Calculated maximum gap near the Fermi level, change in volume per atom and distance to the site's neighbours of point defects in crystals that contain barium

Below are 12 point defects in crystals that contain barium. The maximum gap near the Fermi level, change in volume per atom and distance to the site's neighbours shown for them are r2SCAN results from the unnamed code.

```
crystal      crystal structure                      defect  max. gap near the Fermi level (eV)  change in volume (%)  mean distance to neighbours (Å)
BaO2                      Pnma   F-doped, cell of 24 atoms                                3.52                  7.84                            2.551
BaMoO4                  I4_1/a                      25% Sr                                4.41                 −3.17                            2.673
Ba2YInTe5               Cmc2_1  Se-doped, cell of 36 atoms                                1.16                 −0.98                            2.862
BaScCuSe3                 Cmcm                      25% Pb                                0.88                  5.44                            2.810
BaO                  NiAs type                    4.17% Br                                2.91                  3.23                            3.086
Ba2LaTaO6                  R-3  Zr-doped, cell of 40 atoms                                4.11                  0.87                            2.093
BaSrCa2Sb2O               I4mm   N-doped, cell of 35 atoms                                0.99                  0.32                            2.442
BaSi2                     Pnma                     3.12% F                                0.57                 −0.51                            2.591
BaY2O4                  spinel  Cs-doped, cell of 56 atoms                                3.84                  0.84                            2.664
BaZrO3        cubic perovskite                     16.7% P                                1.25                 11.90                            2.606
BaZn2O3                   Immm                      25% In                                1.43                  7.35                            2.202
Ba3V2O8                   R-3m  Hf-doped, cell of 26 atoms                                3.40                  2.82                            1.935
```

- BaZrO3 with 16.7% P has the largest change in volume per atom here, 11.90 %. BaMoO4 with 25% Sr has the smallest, −3.17 %.
- The distance to the site's neighbours and the change in volume per atom do not track each other here. Knowing one tells you little about the other.
- Take BaSi2 with 3.12% F and BaZrO3 with 16.7% P. The distance to the site's neighbours barely differs, 2.591 Å versus 2.606 Å. The change in volume per atom does differ, −0.51 % versus 11.90 %.